Below are the elastic constant C44 and density of states near the Fermi level of 14 elemental crystals. We calculated them with optB88-vdW, using CP2K.

| crystal | structure | C44 (GPa) | DOS within 0.2 eV of the Fermi level (states/eV per atom) |
|---|---|---|---|
| Al | fcc | 25.30 | 0.4 |
| Li | bcc | 11.71 | 0.5 |
| Ru | fcc | 239.25 | 1.1 |
| Ir | fcc | 257.86 | 1.0 |
| Nb | bcc | 5.88 | 1.6 |
| Sn | P6_3/mmc | 17.36 | 0.1 |
| Re | fcc | 214.43 | 0.9 |
| Ta | bcc | 72.83 | 1.4 |
| Ba | bcc | 10.18 | 1.1 |
| Au | fcc | 27.19 | 0.3 |
| K | bcc | 2.62 | 0.7 |
| Ag | bcc | 52.99 | 0.3 |
| W | bcc | 141.14 | 0.5 |
| Mo | bcc | 97.08 | 0.6 |

The elastic constant C44 ranges from 2.62 GPa for K to 257.86 GPa for Ir. Sorting by density of states near the Fermi level does not sort by elastic constant C44. In this set they seem unrelated.